### Calculated minimum direct gap, effective electron mass and density of crystals that contain tin

The table lists minimum direct gap, effective electron mass and density for 11 crystals that contain tin, calculated with PBE in VASP. Mean atomic masses are derived from the formulas, not from the calculations. With PBE, volumes are usually slightly overestimated and densities correspondingly slightly underestimated.

```
crystal,structure,minimum direct gap (eV),mean atomic mass (u),electron mass (mₑ),density (g/cm³)
Cs2Sn2I3Cl3,Pmmm,0.33,99.03,0.09,3.8
BaLi2SnSe4,I-42m,1.61,73.23,0.46,4.4
Rb2SnPbCl6,P4/mmm,1.42,70.95,0.25,3.3
KLaSn2O6,Fm-3m,1.07,51.14,0.19,6.2
KLaSn2O6,Amm2,1.67,51.14,0.19,6.1
Si5SnPbC5,P3,1.52,43.87,0.33,5.4
SiGe3Sn2N8,C2,1.17,42.53,0.18,5.7
Si3GeSnPbN8,Pm,1.11,42.49,0.35,5.5
HfSi2SnO8,I-4m2,2.63,40.11,0.41,6.1
SiGeSn2O8,C2,2.62,38.84,0.52,3.7
SnS2O6,Pa-3,1.96,30.98,0.35,3.5
```

Where the minimum direct gap is larger, the effective electron mass is usually larger too. The tendency does not hold for KLaSn2O6 (Amm2) compared with Si3GeSnPbN8. With minimum direct gap values of 1.67 eV and 1.11 eV, their effective electron masses are 0.19 mₑ and 0.35 mₑ, so the effective electron mass of KLaSn2O6 (Amm2) is smaller. The mean minimum direct gap is 1.99 eV among the 5 crystals that contain oxygen and 1.19 eV among the rest. The largest minimum direct gap in the table belongs to HfSi2SnO8 (2.63 eV), the smallest to Cs2Sn2I3Cl3 (0.33 eV).